Calculated volume per atom and band gap of crystals that contain iodine

This table gives calculated volume per atom and band gap for 11 crystals that contain iodine. The calculations used rVV10 and were run in the unnamed plane-wave code.

```
crystal              volume per atom (Å³)  band gap (eV)
TiCrI6 (R3)                         34.88          0.000
Ge3I5Br (P3m1)                      35.52          1.640
Sr2CuI2Cl4 (I4/mmm)                 32.24          0.000
ThTe2I2 (C2/m)                      40.32          0.511
Ga2SbI (P3m1)                       35.62          0.000
ZnAl2P2I2 (R3m)                     27.51          0.000
ZnI2 (P4_2/nmc)                     36.30          1.939
Pb3I5Br (P3m1)                      41.74          1.946
CoI2 (CdI2 type)                    30.64          0.000
HgI2 (P4_2/nmc)                     41.01          0.780
Sn3I5Br (P3m1)                      40.38          1.508
```

Values of the volume per atom extend from 41.74 Å³ in the case of Pb3I5Br to 27.51 Å³ in the case of ZnAl2P2I2. Crystals with a larger volume per atom generally have a larger band gap as well. Against this tendency, the band gap of ThTe2I2 is smaller than that of Ge3I5Br, 0.511 eV as opposed to 1.640 eV, even though ThTe2I2 has the larger volume per atom of the two (40.32 Å³ as opposed to 35.52 Å³).